Data brief: minimum direct gaps of crystals that contain tin

For 10 crystals that contain tin, the minimum direct gaps were calculated with HSE06@PBE using GPAW. The results are tabulated below. All structures were taken from prior relaxations with PBEsol. The mean atomic mass in the table was not a calculated result but followed from the formula.

\begin{tabular}{lrrr}
\hline
crystal & structure & minimum direct gap (eV) & mean atomic mass (u) \\
\hline
SiGe2SnO8 & Immm & 3.8 & 35 \\
Sr3HfSn2O9 & P4/mmm & 4.1 & 55 \\
BaSnC2S2N2Cl2 & Pm & 3.7 & 44 \\
Zn2Sn3O8 & C2/m & 3.2 & 47 \\
Sn2IF3 & Cmcm & 3.2 & 70 \\
Zr2AuRhSn2 & R3m & 1.6 & 120 \\
Si7Sn & Cm & 0.9 & 39 \\
Mg4SiGeSn2N8 & P1 & 3.1 & 34 \\
Si5Sn & C2/m & 0.9 & 43 \\
Si2Sn & Cm & 1.0 & 58 \\
\hline
\end{tabular}

For the 3 entries that contain oxygen, the mean minimum direct gap came to 3.7 eV. For the others it came to 2.1 eV. Across the entries, the minimum direct gap and the mean atomic mass varied without a clear pattern between them.